Calculated with r2SCAN in the unnamed plane-wave code, the effective electron mass, volume per atom and band gap of 6 crystals of space group P-6 that contain nitrogen are summarized in the following table. Unlike the other columns, the mean atomic mass is obtained from the formula rather than from the calculations.

```
crystal	electron mass (mₑ)	volume per atom (Å³)	band gap (eV)	mean atomic mass (u)
Ba3SrH6Se12N2	0.49	24.0	0.32	61.7
Hf3Sn3N8	0.32	16.8	1.58	71.7
V3In3N8	2.19	14.9	0.31	43.5
Sc3V3N8	2.05	14.4	0.79	28.6
Ge3Sn3N8	0.18	14.3	1.17	49.0
Hf3Si3N8	0.44	13.4	2.78	52.3
```

With few exceptions, the effective electron mass is smaller where the band gap is larger. One departure from this trend involves Hf3Si3N8 and Ge3Sn3N8: although the band gap of Hf3Si3N8 is larger (2.78 eV versus 1.17 eV), its effective electron mass, 0.44 mₑ, is larger than that of Ge3Sn3N8, 0.18 mₑ. Of all entries, Hf3Si3N8 has the largest band gap (2.78 eV) and V3In3N8 the smallest (0.31 eV).